**Crystals of space group I-4 compared by mean nearest-neighbour distance and formation energy**

This table collects 11 crystals of space group I-4 together with their mean nearest-neighbour distance and formation energy. The values come from calculations with SevenNet-l3i5, run in SevenNet.

| crystal | mean nearest-neighbour distance (Å) | formation energy (eV/atom) |
|---|---|---|
| Zr2NbAlO8 | 1.915 | -3.0034 |
| SrHfTiPbO6 | 2.131 | -2.8415 |
| TiGeO4 | 1.767 | -2.3239 |
| SrCaSnPbO6 | 2.185 | -1.9214 |
| Sc2CdS4 | 2.474 | -1.3427 |
| AlNO4 | 1.451 | -1.0275 |
| Ga2CdSe4 | 2.490 | -0.6247 |
| GaInCu2Se4 | 2.466 | -0.4628 |
| GaInCu2Te4 | 2.639 | -0.2860 |
| ZnCu2GeTe4 | 2.603 | -0.2037 |
| MgCdPb2P4 | 2.618 | -0.0016 |

As a general tendency, the mean nearest-neighbour distance is larger where the formation energy is higher. Here is one case that does not fit: the formation energy is -1.0275 eV/atom for AlNO4 and -2.8415 eV/atom for SrHfTiPbO6, while the mean nearest-neighbour distance is 1.451 Å for AlNO4 and 2.131 Å for SrHfTiPbO6, so AlNO4 has the smaller mean nearest-neighbour distance of the two. A word of caution: whether all of these crystals can be made is not something these calculations can show. Some of them are only on paper.